Point defects in crystals that contain manganese and their maximum atomic spin moment and density of states near the Fermi level

Calculations with AM05 in VASP 6.6.1 provide the maximum atomic spin moment and density of states near the Fermi level of 8 point defects in crystals that contain manganese, which are given in the table below. The calculations use structures that had previously been relaxed with r2SCAN.

| crystal | crystal structure | defect | max. spin moment of an atom (μB) | DOS within 0.4 eV of the Fermi level (states/eV per atom) |
|---|---|---|---|---|
| MnFeNi3Pd3 | Pmmm | 16.7% Li | 3.706 | 0.732 |
| MnAlGe | P4/nmm | Sb-doped, cell of 24 atoms | 2.295 | 0.559 |
| Mn3Al10 | P6_3/mmc | Re-doped, cell of 26 atoms | 1.195 | 0.521 |
| MnCo2Sn | Heusler | Bi-doped, cell of 32 atoms | 3.203 | 0.485 |
| MnPt5P | P4/mmm | N interstitial, cell of 29 atoms | 3.870 | 0.427 |
| MnCo2Si | Heusler | Ga-doped, cell of 32 atoms | 2.925 | 0.422 |
| MnNiSb | half-Heusler | Sb vacancy, cell of 23 atoms | 3.724 | 0.419 |
| Mn2ZnO6 | P-31m | O vacancy, cell of 26 atoms | 2.414 | 0.398 |

The N interstitial in MnPt5P shows the largest maximum atomic spin moment in the table (3.870 μB), while the smallest belongs to Re-doped Mn3Al10 (1.195 μB). Sorting the crystals by density of states near the Fermi level gives no recognizable order in the maximum atomic spin moment.